The data cover 10 crystals of four elements. Their minimum direct gaps were computed in VASP at the PBE+U level. These calculations start from structures relaxed with r2SCAN. The column with the mean atomic mass comes from the formula alone.

```
crystal,minimum direct gap (eV),mean atomic mass (u)
Hf3SnPb2O9 (P-3m1),2.203,81
LaHfNO2 (Pmma),1.394,73
Zn2Cd3Se2S3 (R3m),0.829,72
La2Mn2Se2O3 (I4/mmm),2.338,66
Zr3SnPb2O9 (P-3m1),2.247,63
BaZr2PbO6 (P4/mmm),3.457,62
Ti3SnPb2O9 (P-3m1),1.771,55
Na2La2Sn3O10 (I4/mmm),1.874,49
SrAl2SnO6 (I-42m),1.010,36
SrZrAl2O6 (I-42m),2.856,33
```

- Among these crystals, the minimum direct gap is largest for BaZr2PbO6 (3.457 eV). It is smallest for Zn2Cd3Se2S3 (0.829 eV).
- These data show no clear dependence of the minimum direct gap on the mean atomic mass.
- Consider the series Ti3SnPb2O9 1.771 eV, Zr3SnPb2O9 2.247 eV, Hf3SnPb2O9 2.203 eV. One element moves down its group, but the minimum direct gap shows no steady trend.